This step of the workflow collects the distance to the site's neighbours and substitution energy of 10 chlorine-doped crystals, each calculated with rev-vdW-DF2 using CP2K 2026.2.

```
crystal     crystal structure                                                             defect  mean distance to neighbours (Å)  substitution energy (eV)
PtTeS                   P-3m1                                         Cl-doped, cell of 24 atoms                            2.620                      −0.4
Sn3PbTe4                 Cmmm                                         Cl-doped, cell of 32 atoms                            3.252                      −0.5
ZrHfS4                   P2/m  Cl-doped, +2% biaxial strain in the (100) plane, cell of 24 atoms                            2.734                      −0.2
Hf2TeSe3                 P3m1                                         Cl-doped, cell of 24 atoms                            2.761                      −0.8
RuBr3                P6_3/mcm                                         Cl-doped, cell of 24 atoms                            2.387                      −0.2
Pt3Se4S2                 P3m1                                         Cl-doped, cell of 36 atoms                            2.611                       0.4
TaMoSe2S2                P3m1                                         Cl-doped, cell of 24 atoms                            2.521                       0.3
TaWSe2S2                 P3m1                                         Cl-doped, cell of 24 atoms                            2.514                       0.9
Pb3SeS2                I4/mmm                                         Cl-doped, cell of 30 atoms                            3.191                      −0.3
TaSn2Se4S2               P3m1                                         Cl-doped, cell of 36 atoms                            2.833                      −0.6
```

Across most of the table, the crystals with a larger distance to the site's neighbours are the ones with a lower substitution energy. Cl-doped RuBr3 and Cl-doped Pt3Se4S2 are one counterexample. The distance to the site's neighbours of Cl-doped Pt3Se4S2 (2.611 Å) is larger than that of Cl-doped RuBr3 (2.387 Å), but the substitution energy of Cl-doped Pt3Se4S2 (0.4 eV) is higher than that of Cl-doped RuBr3 (−0.2 eV).

The comparison of Cl-doped Sn3PbTe4 with Cl-doped Hf2TeSe3 gives a further exception. Although Cl-doped Sn3PbTe4 reaches a larger distance to the site's neighbours of 3.252 Å, compared with 2.761 Å for Cl-doped Hf2TeSe3, its substitution energy (−0.5 eV) is higher than that of Cl-doped Hf2TeSe3 (−0.8 eV). Compare Cl-doped PtTeS and Cl-doped Pt3Se4S2: the distance to the site's neighbours is nearly equal (2.620 Å and 2.611 Å), yet the substitution energy differs clearly (−0.4 eV and 0.4 eV). The distance to the site's neighbours ranges from 2.387 Å for Cl-doped RuBr3 to 3.252 Å for Cl-doped Sn3PbTe4.